# Crystals of space group Cm that contain bismuth and their calculated lattice parameter c and formation energy

This table reports calculated lattice parameter c and formation energy for 9 crystals of space group Cm that contain bismuth. The calculations used PBE+D3 in CP2K 2026.2. The mean atomic mass is not a result of the calculations but follows directly from the chemical formula.

```
crystal,c (Å),formation energy (eV/atom),mean atomic mass (u)
BaSr3Hg2Bi4,7.30,-0.674,163.73
BiSb3Se6,7.13,-0.293,104.81
Bi4TeSeS4,7.14,-0.347,117.07
Ba3SrHg2Bi4,7.42,-0.709,173.67
Bi4TeSe3S2,7.21,-0.350,126.46
BiSb3S6,6.91,-0.315,76.66
Bi6Te4Se3S2,10.11,-0.298,137.69
BiSb3Te5Se,7.48,-0.190,129.12
Bi3SbTe3Se2S,7.40,-0.261,132.15
```

The lattice parameter c ranges from 6.91 Å for BiSb3S6 to 10.11 Å for Bi6Te4Se3S2. The data show a tendency for the mean atomic mass to be higher in crystals whose lattice parameter c is larger. BiSb3Te5Se and BaSr3Hg2Bi4 run counter to this trend. The lattice parameter c is 7.48 Å for BiSb3Te5Se and 7.30 Å for BaSr3Hg2Bi4, whereas the mean atomic mass is 129.12 u and 163.73 u, so that the mean atomic mass of BiSb3Te5Se is lower despite its larger lattice parameter c. For Ba3SrHg2Bi4 and Bi3SbTe3Se2S, the lattice parameter c is almost the same (7.42 Å versus 7.40 Å), whereas the mean atomic mass differs distinctly (173.67 u versus 132.15 u).